### Table of band gaps for crystals of space group Imma that contain oxygen

Using FLEUR, the band gaps of the 10 crystals of space group Imma that contain oxygen collected in this table were computed with PBEsol. For every crystal, the structure entering these calculations had first been relaxed with PBE. As for the mean atomic mass, it is fixed by the formula and does not depend on the calculations.

| crystal | mean atomic mass (u) | band gap (eV) |
|---|---|---|
| LiMnFeO4 | 26.0 | 0.000 |
| MgV2O4 | 27.2 | 0.000 |
| MgGa2O4 | 32.5 | 2.373 |
| SrZrO3 | 45.4 | 3.488 |
| LaGaO3 | 51.3 | 3.125 |
| Zr2CO | 52.6 | 0.000 |
| La2ZrHfO7 | 60.0 | 3.982 |
| LaLuCl2O2 | 69.5 | 4.375 |
| CaBi2O4 | 74.6 | 1.667 |
| PdPbO2 | 86.4 | 0.000 |

Comparing the band gap with the mean atomic mass across the table reveals no systematic trend.